Below, the band gaps are listed for 10 crystals that contain gallium. These values were obtained from calculations with WC in GPAW. Before these calculations, the structures were relaxed with PBEsol. No calculation was needed for the mean atomic mass, since it follows from the formula.

| crystal | structure | mean atomic mass (u) | band gap (eV) |
|---|---|---|---|
| Ga2BiSb | R3m | 117.5 | 0.00 |
| Ga5InSb5P | Pmm2 | 91.9 | 0.00 |
| GaBSb2 | R3m | 81.0 | 0.00 |
| Ga3SbAsP | P3m1 | 72.8 | 0.00 |
| Mn6GaSnC2 | P4/mmm | 54.2 | 0.00 |
| AlGa2In3N6 | Amm2 | 49.6 | 0.35 |
| AlGaIn2N4 | Pm | 47.8 | 0.82 |
| Al2GaP3 | P3m1 | 36.1 | 1.43 |
| GaInP2N4O2 | P1 | 33.5 | 3.08 |
| Ti2GaCuO6 | R3 | 32.5 | 1.00 |

The mean band gap is 0.00 eV among the 4 crystals that contain antimony and 1.11 eV among the others. Where the mean atomic mass is higher, the band gap is mostly smaller. Against this tendency, Al2GaP3 has a higher mean atomic mass than Ti2GaCuO6 (36.1 u against 32.5 u) and still a larger band gap (1.43 eV against 1.00 eV).